Films that contain selenium, calculated electron affinity, ionisation energy and band gap

Calculated values (LDA, CP2K) of the electron affinity, ionisation energy and band gap are tabulated for 17 films that contain selenium. Relaxation of the structures had been done with PBEsol in advance.

\begin{tabular}{lrrrrr}
\hline
crystal & crystal structure & film & electron affinity (eV) & ionisation energy (eV) & band gap (eV) \\
\hline
GeSn2Te2Se(11-20) & P3m1 & 6.4 Å & 4.41 & 4.753 & 0.338 \\
Pb5TeSeS3(11-20) & R3m & 6.4 Å & 4.24 & 4.764 & 0.523 \\
Sn2TeSe(11-20) & R-3m & 8.7 Å & 4.26 & 4.790 & 0.534 \\
Pb2TeSe(110) & Pmc2\_1 & 12.9 Å & 4.20 & 4.821 & 0.619 \\
Pb5Se2S3(11-20) & R-3m & 8.5 Å & 3.81 & 4.841 & 1.029 \\
Pb3Te2Se(10-10) & P-3m1 & 7.8 Å & 4.41 & 4.909 & 0.499 \\
Pb5Te2Se3(100) & C2/m & 19.1 Å & 4.33 & 4.938 & 0.613 \\
MnHgTeSe(11-20) & P3m1 & 6.6 Å & 4.70 & 4.942 & 0.244 \\
Te8Se(100) & C2 & 14.8 Å & 4.44 & 4.964 & 0.528 \\
Pb5TeSe4(11-20) & R-3m & 8.7 Å & 4.08 & 4.980 & 0.898 \\
MnZnSe2(11-20) & P3m1 & 6.1 Å & 4.62 & 5.043 & 0.422 \\
ZnHg4Te4Se(11-20) & R3m & 9.0 Å & 4.34 & 5.159 & 0.818 \\
Ga10Hg5Se6S4(010) & – & 9 Å, S at the surface & 4.35 & 5.181 & 0.831 \\
Sc2SeSO(11-20) & P6\_3mc & 5.3 Å & 3.82 & 5.239 & 1.421 \\
MgZnSe2(11-20) & R3m & 6.1 Å & 3.73 & 5.899 & 2.173 \\
MgCd2Se3(100) & I-4m2 & 4.3 Å & 3.90 & 6.049 & 2.151 \\
Zn3Cd2SeS4(11-20) & R3m & 4.0 Å & 3.78 & 6.093 & 2.311 \\
\hline
\end{tabular}

As a rule, the electron affinity falls as the band gap rises in this table. Ga10Hg5Se6S4(010) and Pb5TeSeS3(11-20) run against this. Ga10Hg5Se6S4(010) has the larger band gap (0.831 eV against 0.523 eV), but its electron affinity, 4.35 eV, is larger than the 4.24 eV of Pb5TeSeS3(11-20). An exception is also observed between ZnHg4Te4Se(11-20) and Sn2TeSe(11-20). With band gap values of 0.818 eV and 0.534 eV, the larger band gap belongs to ZnHg4Te4Se(11-20). However, the electron affinity of ZnHg4Te4Se(11-20) (4.34 eV) is larger than that of Sn2TeSe(11-20) (4.26 eV). The electron affinity of MnHgTeSe(11-20), 4.70 eV, is the largest electron affinity in the table. At the other end stands MgZnSe2(11-20) with 3.73 eV. Split by whether they contain tellurium, the crystals give mean electron affinities of 4.34 eV (10 crystals) and 4.00 eV (the rest).